### Table of mean nearest-neighbour distance, formation energy, effective hole mass and density for crystals that contain nitrogen

Below are the mean nearest-neighbour distance, formation energy, effective hole mass and density of 17 crystals that contain nitrogen. All values come from calculations with r2SCAN in VASP.

```
crystal      structure  mean nearest-neighbour distance (Å)  formation energy (eV/atom)  hole mass (mₑ)  density (g/cm³)
SrCa2SbN        P4/mmm                                 2.68                      -1.228           0.216            4.082
ZrPbN2            R-3m                                 2.37                      -0.794           0.334            9.133
YSc6GaN8           P-1                                 2.23                      -1.874           0.380            4.803
YSc4GaN6          P2/m                                 2.24                      -1.770           0.395            4.979
Y3Sc2BN6          P3m1                                 2.27                      -1.355           0.396            5.189
Sc6AlInN8         Pmm2                                 2.20                      -1.776           0.461            4.828
YScAl2N4          C2/m                                 2.11                      -1.615           0.476            4.728
Sc3In4BN8         P3m1                                 2.02                      -0.682           0.523            5.262
SrMg2N2          P-3m1                                 2.28                      -0.919           0.549            3.806
Al2InN3          I-4m2                                 1.95                      -1.090           0.561            4.876
AlGa7N8             Cm                                 1.93                      -0.804           0.571            5.758
HfZnN2            R-3m                                 2.21                      -1.153           0.594           10.184
Zr3Hf3S2N6O         Cm                                 2.18                      -2.038           0.631            7.979
AlGa4InN6         P3m1                                 1.95                      -0.699           0.649            5.857
Zr3Ge3N8            C2                                 1.89                      -0.872           1.050            5.603
Hf3Si3N8          P31c                                 1.82                      -1.441           1.102            6.545
YAlGa2N4           I-4                                 1.97                      -1.068           1.742            5.121
```

As a tendency, a larger effective hole mass goes with a smaller mean nearest-neighbour distance. A few crystals may depart from it. Compare HfZnN2 with Sc3In4BN8: the effective hole mass is larger for HfZnN2 (0.594 mₑ) than for Sc3In4BN8 (0.523 mₑ), while the mean nearest-neighbour distance of HfZnN2 (2.21 Å) is larger than that of Sc3In4BN8 (2.02 Å). This is an exception to the tendency. The comparison of SrMg2N2 with YSc6GaN8 shows the same kind of departure. Although SrMg2N2 has a larger effective hole mass than YSc6GaN8 (0.549 mₑ versus 0.380 mₑ), its mean nearest-neighbour distance is larger, 2.28 Å as opposed to 2.23 Å.